Listed here are 9 crystals that contain tungsten together with their band gaps, which were computed with PBE using SIESTA. The geometries were taken from an earlier relaxation with PBE+D3(BJ). The mean atomic mass listed in the table is not a result of the calculations but follows directly from the chemical formula.

| crystal | structure | band gap (eV) | mean atomic mass (u) |
|---|---|---|---|
| TaW3Se6S2 | Pm | 0.00 | 105.87 |
| WSeS | P-3m1 | 0.76 | 98.29 |
| VW3Se6S2 | Pm | 0.00 | 95.03 |
| WMo3Se8 | Imm2 | 0.78 | 91.95 |
| Nb3WSe8 | Imm2 | 0.00 | 91.19 |
| W2SeS3 | P3m1 | 0.86 | 90.47 |
| W2Mo2Se5S3 | P3m1 | 0.58 | 87.55 |
| WMoSe2S2 | Cm | 0.75 | 83.64 |
| Re2WMo2S10 | Cm | 0.00 | 71.25 |

Within this set, knowing the band gap of a crystal says little about its mean atomic mass.